For 12 crystals that contain vanadium we calculated the density of states near the Fermi level, maximum atomic spin moment and degree of spin polarisation near the Fermi level with SCAN, running VASP 6.6.1, and the results are summarised below. The crystal structures had been relaxed beforehand with PBEsol. Unlike the other columns, the mean atomic mass comes straight from the formula rather than from the calculations.

```
crystal            DOS within 0.2 eV of the Fermi level (states/eV per atom)  max. spin moment of an atom (μB)  mean atomic mass (u)  degree of spin polarisation (%)
NdV2PbO5 (P4/mmm)                                                       0.83                               2.8                 59.26                            86.83
VPt3 (I4/mmm)                                                           0.77                               1.2                159.05                            33.80
CsVO2 (P4/mmm)                                                          0.76                               2.7                 53.96                            57.14
VCo2Ir2Ge (P-6m2)                                                       0.75                               1.7                104.31                            11.19
RbVO2 (P4/mmm)                                                          0.74                               2.5                 42.10                           100.00
V2TeO2 (I4_1md)                                                         0.72                               1.7                 52.30                            67.18
KVO2 (P4/mmm)                                                           0.58                               2.2                 30.51                           100.00
VCo2Pt2Ge (P-6m2)                                                       0.56                               1.8                105.27                            23.70
Ta2VRu3Si3 (Amm2)                                                       0.53                               1.6                 88.92                            21.24
GdV2PbO5 (P4/mmm)                                                       0.50                               6.8                 60.70                            80.59
KVCu3S4 (P-43m)                                                         0.43                               1.0                 45.44                           100.00
V2AuBiO6 (Pmm2)                                                         0.33                               0.8                 60.38                            61.45
```

On the whole, the degree of spin polarisation near the Fermi level is lower where the mean atomic mass is higher. The tendency does not hold for GdV2PbO5 against CsVO2: the mean atomic mass is higher for GdV2PbO5 (60.70 u against 53.96 u), whereas its degree of spin polarisation near the Fermi level is higher (80.59 % against 57.14 %). The 7 crystals that contain oxygen have a mean degree of spin polarisation near the Fermi level of 79.03 %, against 37.99 % for the rest.